### Density and volume per atom for a set of crystals that contain tungsten

The table lists 16 crystals that contain tungsten with their density and volume per atom. All values were calculated with PBE+D3(BJ) in the unnamed plane-wave code.

```
crystal     structure  density (g/cm³)  volume per atom (Å³)
W4Se7S             Pm             9.34                 19.55
PtW3Se6S2        P3m1             9.19                 19.35
Re2W3Se5S5         Cm             8.72                 18.77
WSeS               Cm             8.72                 18.71
Ta2W2Se5S3       P3m1             8.60                 19.63
W3MoS2O6           Cm             8.38                 13.34
W2SeS3           C2/m             8.31                 18.08
W3SeS5             Cm             8.18                 17.84
W2MoSe2S4          Cm             7.57                 18.28
NbW3S8           Cmcm             7.07                 17.63
Ti2W2Te3S5         Cm             6.92                 20.14
WMo3SeS7         P3m1             6.09                 17.62
WMo2S6             Cm             6.07                 17.28
VWS4             C2/m             5.94                 16.90
WMoSe6           P4cc             5.68                 27.56
WSe3           P6/mmm             5.46                 31.97
```

W4Se7S has the highest density in the table, 9.34 g/cm³. WSe3 has the lowest, 5.46 g/cm³. The density does not follow the volume per atom in any clear way here. To get the density, divide the mean atomic mass by the volume per atom. If the mass is in u and the volume in Å³, the factor 1.6605 converts the result to g/cm³.